The table covers 9 crystals of space group P4/mbm that contain silicon. Its columns give the electron–phonon coupling constant, lattice parameter c, volume per atom and electron mean free path at 300 K, as calculated with PBEsol in the unnamed code.

```
crystal	electron–phonon coupling λ	c (Å)	volume per atom (Å³)	electron mean free path at 300 K (nm)
Ti2TaSi2	0.19	3.3647	14.935	11.1
Ti2WSi2	0.25	3.4170	14.423	8.1
Ti2VSi2	0.23	3.4268	14.168	8.0
TiNb2Si2	0.16	3.4688	15.276	12.2
TiTa2Si2	0.16	3.4765	15.157	12.5
Zr2TaSi2	0.17	3.6967	17.224	13.9
Zr2NbSi2	0.17	3.7024	17.327	14.4
Zr2TiSi2	0.36	3.7125	17.249	3.6
Zr2WSi2	0.21	3.7529	16.680	9.8
```

Of the crystals in the table, Zr2NbSi2 has the largest volume per atom, at 17.327 Å³. Ti2VSi2 has the smallest, at 14.168 Å³. The table shows a tendency. The larger the volume per atom, the larger the lattice parameter c, in most cases.

Ti2TaSi2 goes against this tendency when set beside Ti2VSi2. Its volume per atom is larger (14.935 Å³ against 14.168 Å³). Its lattice parameter c is smaller (3.3647 Å against 3.4268 Å). The table holds 4 crystals that contain zirconium. The mean volume per atom is 17.120 Å³ for these and 14.792 Å³ for the rest.